I calculated the lattice parameter a and density of states near the Fermi level of 8 crystals of space group Pm-3m that contain nitrogen with LDA in CP2K, and the results are in the table below.

```
crystal,a (Å),DOS within 0.2 eV of the Fermi level (states/eV per atom)
MnFe3N,3.7182,1.08
Cr3InN,3.8409,1.07
Cr3AlN,3.7484,1.03
Cr3GaN,3.7467,0.95
Zr4CN3,4.5502,0.28
Sc4CN3,4.4713,0.23
Ti4C3N,4.2337,0.22
Hg3NF3,4.7394,0.11
```

The smallest lattice parameter a belongs to MnFe3N, at 3.7182 Å. The largest belongs to Hg3NF3, at 4.7394 Å. As a rule, a higher density of states near the Fermi level goes with a smaller lattice parameter a in this table, with some exceptions. This does not hold for Cr3InN and Cr3GaN. Although Cr3InN has a higher density of states near the Fermi level, 1.07 states/eV per atom against 0.95 states/eV per atom, its lattice parameter a of 3.8409 Å is larger than the 3.7467 Å of Cr3GaN. For the 3 crystals that contain chromium, the average lattice parameter a is 3.7787 Å. For all the others it is 4.3426 Å.